Calculated refractive index at 193 nm, refractive index at 589 nm and onset of strong absorption of crystals of four elements

The values in the table below are the refractive index at 193 nm, refractive index at 589 nm and onset of strong absorption of 7 crystals of four elements, calculated with r2SCAN (shifted to the evGW0@PBEsol gap) using VASP 6.6.1. The column with the mean atomic mass needs no calculation, as it is fixed by the formula.

```
crystal              mean atomic mass (u)  refractive index at 193 nm  refractive index at 589 nm  onset of absorption above 10 per μm (eV)
Ca2ZrTiO6 (P4/mmm)                     32                       2.928                        2.03                                       5.5
Sr2ZrTiO6 (P4/mmm)                     41                       2.483                        2.05                                       5.3
CuBSeS (I2_12_12_1)                    46                       2.384                        3.03                                       3.3
CuBSeS (P-4)                           46                       2.489                        3.05                                       3.3
Ba2ZrTiO6 (P4/mmm)                     51                       2.040                        2.14                                       5.0
ZrTiPb2O6 (P4/mmm)                     65                       2.287                        2.57                                       4.1
Ba2TaBiO6 (C2/m)                       76                       2.739                        2.25                                       4.3
```

The refractive index at 589 nm and the onset of strong absorption broadly run against each other here, so that a higher refractive index at 589 nm usually comes with a lower onset of strong absorption. With each step down the group for the one element that changes, the onset of strong absorption decreases, as the series Ca2ZrTiO6 5.5 eV, Sr2ZrTiO6 5.3 eV, Ba2ZrTiO6 5.0 eV shows. The mean onset of strong absorption is 5.0 eV for the 4 crystals that contain zirconium and 3.6 eV for all the others.